The density of states near the Fermi level and work function given here for 13 films with (100) faces are results of PBEsol calculations carried out with the unnamed plane-wave code.

```
crystal          crystal structure                     film  DOS within 0.2 eV of the Fermi level (states/eV per atom)  work function (eV)
RuB2(100)                     Pmmn                   11.4 Å                                                        0.3               5.121
Ba2Cu3O5(100)                 Cmmm                    5.9 Å                                                        0.4               3.654
Hf2SiC(100)                 Pmn2_1                    9.6 Å                                                        0.4               4.097
ThSb2(100)                  P4/nmm                   10.9 Å                                                        0.5               4.065
La2SbTe3(100)               P4/nmm                    6.6 Å                                                        0.6               4.077
W3Si5Ge(100)                  Fmm2                    6.8 Å                                                        0.7               4.423
NbW8(100)                        –   10 Å, W at the surface                                                        0.7               4.426
Hf2ZnIn4(100)                    –  10 Å, Zn at the surface                                                        0.8               3.980
MgHf2In4(100)                    –  10 Å, Mg at the surface                                                        0.8               3.704
Y2Ni2Ge(100)                  Immm                    4.1 Å                                                        0.8               3.369
WMo8(100)                   I4/mmm                    9.4 Å                                                        1.0               3.980
Fe2Co3NiPt(100)                  –  10 Å, Pt at the surface                                                        1.0               5.223
Ni4Mo(100)                    I4/m                    5.7 Å                                                        1.3               4.936
```

- Sorting by the work function does not bring the density of states near the Fermi level into any recognisable order.
- A density of states near the Fermi level of 1.3 states/eV per atom is calculated for Ni4Mo(100), the highest value in the table. The lowest, 0.3 states/eV per atom, belongs to RuB2(100).
- The 3 crystals that contain nickel have a mean density of states near the Fermi level of 1.0 states/eV per atom, the others one of 0.6 states/eV per atom.